Table of crystals that contain nitrogen: densities of states near the Fermi level

With PBE in Quantum ESPRESSO 7.5, the densities of states near the Fermi level were calculated for 18 crystals that contain nitrogen. The results are listed in the table. Before these calculations, the structures had been relaxed with PBEsol. The column of mean atomic mass comes from the formula, not from the calculations.

| crystal | DOS within 0.2 eV of the Fermi level (states/eV per atom) | mean atomic mass (u) |
|---|---|---|
| HfNb2CN2 (P-3m1) | 0.36 | 67.4 |
| AlIn2SbN2 (Imm2) | 0.25 | 67.7 |
| ZrHf4CN4 (R3m) | 0.29 | 87.3 |
| TaNbN (P4/nmm) | 0.54 | 96.0 |
| Zr2MoN3 (P-3m1) | 0.50 | 53.4 |
| HfTi2CN2 (P-3m1) | 0.33 | 52.4 |
| Zr3NbN4 (Cmmm) | 0.38 | 52.8 |
| Zr2HfV2N5 (R-3m) | 0.51 | 53.3 |
| Hf4MoN5 (R-3m) | 0.39 | 88.0 |
| Ti4Ga2CN (P-3m1) | 0.41 | 44.6 |
| Zr2VMo2N5 (R3m) | 0.52 | 49.5 |
| Zr2Hf2TiN5 (R-3m) | 0.37 | 65.7 |
| TaW4N5 (P-6m2) | 0.45 | 98.6 |
| InBAsN (R3m) | 0.04 | 53.6 |
| Os2N3F3 (C2) | 0.29 | 59.9 |
| Ti4Al2CN (P-3m1) | 0.44 | 33.9 |
| ZrHfN2 (P-6m2) | 0.26 | 74.4 |
| TaCrMo2N4 (P-6m2) | 0.47 | 60.1 |

The density of states near the Fermi level ranges from 0.04 states/eV per atom for InBAsN to 0.54 states/eV per atom for TaNbN. In this table, no clear relation is seen between density of states near the Fermi level and mean atomic mass. A mean density of states near the Fermi level of 0.49 states/eV per atom is obtained for the 3 crystals that contain tantalum. The remaining crystals give 0.36 states/eV per atom.